This table collects calculated formation energy, mean nearest-neighbour distance, minimum direct gap and effective hole mass for 10 crystals that contain phosphorus, obtained with PBEsol in GPAW.

```
crystal        structure  formation energy (eV/atom)  mean nearest-neighbour distance (Å)  minimum direct gap (eV)  hole mass (mₑ)
NbPO5             P4/nmm                       −2.52                                1.602                     3.56           1.981
Cs2Mg2SbP           P4mm                       −0.61                                3.050                     0.99           0.585
AlP          zinc blende                       −0.58                                2.371                     3.13           0.344
NaBiPI               R3m                       −0.55                                2.916                     1.36           0.440
Al3AsP2            I-4m2                       −0.52                                2.391                     1.75           0.304
Al2InAsP2          I-4m2                       −0.40                                2.423                     1.67           0.240
Al2In4As3P3         Pmm2                       −0.29                                2.496                     0.66           0.136
Ga2InAsP2           Imm2                       −0.29                                2.430                     0.64           0.121
AlCuSn2P4            I-4                       −0.21                                2.347                     0.65           0.149
B4SbAsP2            Pmm2                       −0.06                                2.024                     0.76           0.264
```

The effective hole mass generally runs against the formation energy: a higher formation energy mostly comes with a smaller effective hole mass. The tendency does not hold for B4SbAsP2 and Al2In4As3P3. With −0.06 eV/atom against −0.29 eV/atom, B4SbAsP2 leads in formation energy, while its effective hole mass of 0.264 mₑ is larger than the 0.136 mₑ of Al2In4As3P3. The highest formation energy in the table belongs to B4SbAsP2 (−0.06 eV/atom), the lowest to NbPO5 (−2.52 eV/atom).